Each of the 6 crystals of space group Pnnm in the table has its volume per atom, Debye temperature and lattice parameter c from a calculation with LDA, run in SIESTA.

```
crystal  volume per atom (Å³)  elastic Debye temperature (K)  c (Å)
InS                    22.158                            237  3.943
RuSb2                  21.073                            373  3.179
MgCl2                  20.490                            367  3.666
LiAuS2                 17.994                            197  3.496
RuAs2                  16.614                            486  2.969
RuP2                   14.148                            658  2.854
```

Crystals with a larger lattice parameter c mostly have a larger volume per atom as well. The tendency does not hold for MgCl2 and RuSb2. The lattice parameter c of MgCl2 is larger (3.666 Å against 3.179 Å), but its volume per atom is smaller (20.490 Å³ against 21.073 Å³). The series RuP2 14.148 Å³, RuAs2 16.614 Å³, RuSb2 21.073 Å³ replaces one element by the next one down its group. The volume per atom increases at every step.